**Effective hole mass, formation energy, band gap and mean nearest-neighbour distance for a set of crystals that contain aluminium: calculated values**

The table below lists the effective hole mass, formation energy, band gap and mean nearest-neighbour distance of 6 crystals that contain aluminium, calculated with N12 in VASP 6.6.1.

| crystal | hole mass (mₑ) | formation energy (eV/atom) | band gap (eV) | mean nearest-neighbour distance (Å) |
|---|---|---|---|---|
| LiAlCd2Se4 (I-42m) | 0.39 | -0.74 | 1.72 | 2.47 |
| AlAgSiS4 (I-4) | 1.56 | -0.65 | 3.25 | 2.19 |
| AlCd2AgSe4 (I-42m) | 0.35 | -0.52 | 0.89 | 2.48 |
| AlAuS2 (I-42d) | 0.79 | -0.48 | 1.23 | 2.31 |
| AlCd2AuSe4 (I-42m) | 0.16 | -0.45 | 0.31 | 2.48 |
| Al3As2P (Imm2) | 0.32 | -0.39 | 1.48 | 2.37 |

The largest effective hole mass in the table belongs to AlAgSiS4 (1.56 mₑ), the smallest to AlCd2AuSe4 (0.16 mₑ). Crystals with a larger mean nearest-neighbour distance tend to have a smaller effective hole mass, although the relation is not strict. Not every pair follows the trend, however. LiAlCd2Se4 has a larger mean nearest-neighbour distance than Al3As2P, with 2.47 Å compared with 2.37 Å, but its effective hole mass of 0.39 mₑ is larger than the 0.32 mₑ of Al3As2P. For the 3 crystals that contain selenium, the effective hole mass averages 0.30 mₑ. The corresponding figure for the other crystals is 0.89 mₑ.